### Crystals of space group P31m: maximum zone-centre phonon frequency without LO shift, shear modulus and longitudinal speed of sound

The table lists the maximum zone-centre phonon frequency without LO shift, shear modulus and longitudinal speed of sound of 13 crystals of space group P31m, calculated with PBE in VASP.

```
crystal       max. phonon at Γ, no LO shift (cm⁻¹)  shear modulus (GPa)  longitudinal speed of sound (km/s)
Si5SnC6                                      847.9                161.1                                10.1
Si5PbC6                                      865.0                153.9                                 8.9
ZrSi5C6                                      884.4                124.7                                 9.9
Al5GaN6                                      709.1                118.2                                 9.7
Zn3Si2GeN6                                   951.0                 85.3                                 7.3
Al2In3BN6                                    892.7                 72.7                                 6.8
Sc5AlN6                                      647.4                 68.7                                 8.4
Al2Ga3InP3N3                                 541.9                 54.5                                 6.4
Al3Ga2InP6                                   410.8                 44.2                                 6.4
Al5InP6                                      434.9                 42.9                                 7.0
GaIn5P6                                      331.0                 33.3                                 4.8
Al3Ga2InSb6                                  301.4                 26.6                                 4.1
In6SbAs2P3                                   291.8                 25.4                                 4.1
```

The maximum zone-centre phonon frequency without LO shift follows the shear modulus in most cases: a higher shear modulus, a higher maximum zone-centre phonon frequency without LO shift. The trend does not hold for Si5SnC6 compared with Zn3Si2GeN6. With a shear modulus of 161.1 GPa against 85.3 GPa, Si5SnC6 still has the lower maximum zone-centre phonon frequency without LO shift, 847.9 cm⁻¹ against 951.0 cm⁻¹.